This entry collects effective electron mass and density for 9 crystals that contain hafnium. None of the values is measured: I calculated all of them in the unnamed plane-wave code with PBEsol.

\begin{tabular}{lrr}
\hline
crystal & electron mass (mₑ) & density (g/cm³) \\
\hline
HfGeO3 (cubic perovskite) & 0.27 & 7.4 \\
Hf3Ge3N8 (Pm) & 0.41 & 7.1 \\
Ba3ZrHf2O9 (P-3m1) & 0.48 & 7.7 \\
BaSrHfTiO6 (Pmm2) & 0.63 & 6.9 \\
ZrHf2GeO8 (Amm2) & 0.73 & 8.3 \\
ZrHfSi4N8 (Pm) & 0.75 & 4.8 \\
Zr3HfO8 (I-42m) & 0.78 & 7.3 \\
ZrHf3O8 (Amm2) & 0.85 & 9.5 \\
HfTiO4 (P-3m1) & 1.16 & 3.0 \\
\hline
\end{tabular}

In this table the effective electron mass and the density show no clear relation. Of the crystals listed, ZrHf3O8 has the highest density, 9.5 g/cm³, and HfTiO4 the lowest, 3.0 g/cm³.